### Crystals that contain sodium, mean nearest-neighbour distance and band gap from calculation

Table contents: mean nearest-neighbour distance and band gap of 10 crystals that contain sodium, from PBE calculations performed with GPAW 26.7.0.

```json
[
  {"crystal": "NaLiNb2O6", "structure": "R3", "mean nearest-neighbour distance (Å)": 1.951, "band gap (eV)": 3.344},
  {"crystal": "NaAuO2", "structure": "C2/m", "mean nearest-neighbour distance (Å)": 2.150, "band gap (eV)": 1.073},
  {"crystal": "CsNaTa2O6", "structure": "P4/mmm", "mean nearest-neighbour distance (Å)": 2.177, "band gap (eV)": 2.050},
  {"crystal": "NaAlS2", "structure": "P3m1", "mean nearest-neighbour distance (Å)": 2.314, "band gap (eV)": 0.669},
  {"crystal": "Na3ScCl6", "structure": "P2_1/c", "mean nearest-neighbour distance (Å)": 2.593, "band gap (eV)": 4.018},
  {"crystal": "Na2Al2SiGe", "structure": "P4mm", "mean nearest-neighbour distance (Å)": 2.779, "band gap (eV)": 0.000},
  {"crystal": "Na3CaBiSe4", "structure": "P-43m", "mean nearest-neighbour distance (Å)": 2.872, "band gap (eV)": 1.885},
  {"crystal": "NaSnBr2Cl", "structure": "P4/mmm", "mean nearest-neighbour distance (Å)": 3.073, "band gap (eV)": 0.466},
  {"crystal": "Na4AsI", "structure": "I4/mmm", "mean nearest-neighbour distance (Å)": 3.174, "band gap (eV)": 0.000},
  {"crystal": "NaTl", "structure": "P4/mmm", "mean nearest-neighbour distance (Å)": 3.332, "band gap (eV)": 0.000}
]
```

Among the listed crystals, mean nearest-neighbour distance is largest for NaTl (3.332 Å) and smallest for NaLiNb2O6 (1.951 Å). The data show a general trend of mean nearest-neighbour distance falling with increasing band gap.

For Na3ScCl6 and NaAuO2 the trend does not hold: Na3ScCl6 has the larger band gap (4.018 eV, 1.073 eV for NaAuO2), and its mean nearest-neighbour distance of 2.593 Å is larger than the 2.150 Å of NaAuO2. A second exception is Na3CaBiSe4 against NaAlS2: the band gap of Na3CaBiSe4 is larger (1.885 eV against 0.669 eV), yet its mean nearest-neighbour distance is larger (2.872 Å against 2.314 Å).